Results for crystals that contain silicon: minimum direct gap and mean nearest-neighbour distance

The table covers 14 crystals that contain silicon. Its columns give the minimum direct gap and mean nearest-neighbour distance. Every value comes from a calculation with rev-vdW-DF2 in VASP 6.6.1.

```
crystal             minimum direct gap (eV)  mean nearest-neighbour distance (Å)
MoSiH4N2 (Amm2)                        1.72                                1.640
SiGeO4 (P-4m2)                         3.18                                1.722
SiGe3O8 (C2/m)                         2.10                                1.835
Si3Ge3N8 (R-3m)                        2.70                                1.893
MoSiN2Cl4 (Amm2)                       1.87                                1.934
TiSiC2 (P6_3mc)                        1.18                                1.936
PtSi4SnC4 (R3m)                        0.56                                1.975
SrSiS2F2 (Pmn2_1)                      2.66                                2.002
SiSnSe2F2 (Pmn2_1)                     1.48                                2.097
SiP (Cmc2_1)                           1.28                                2.279
SiGeP2 (R3m)                           1.53                                2.294
SiPbSbP (R3m)                          1.09                                2.451
SiSn3Se4S4 (P-3m1)                     0.48                                2.601
Ca3SiSe (P3m1)                         0.77                                2.959
```

For Ca3SiSe, the mean nearest-neighbour distance is 2.959 Å. No other crystal here reaches that. At the other end stands MoSiH4N2, with 1.640 Å. The mean nearest-neighbour distance tends to fall as the minimum direct gap rises. It is mostly smaller where the minimum direct gap is larger. Check SiGeP2 and PtSi4SnC4 for yourself. SiGeP2 has the larger minimum direct gap (1.53 eV, against 0.56 eV for PtSi4SnC4), yet its mean nearest-neighbour distance (2.294 Å) is larger than that of PtSi4SnC4 (1.975 Å).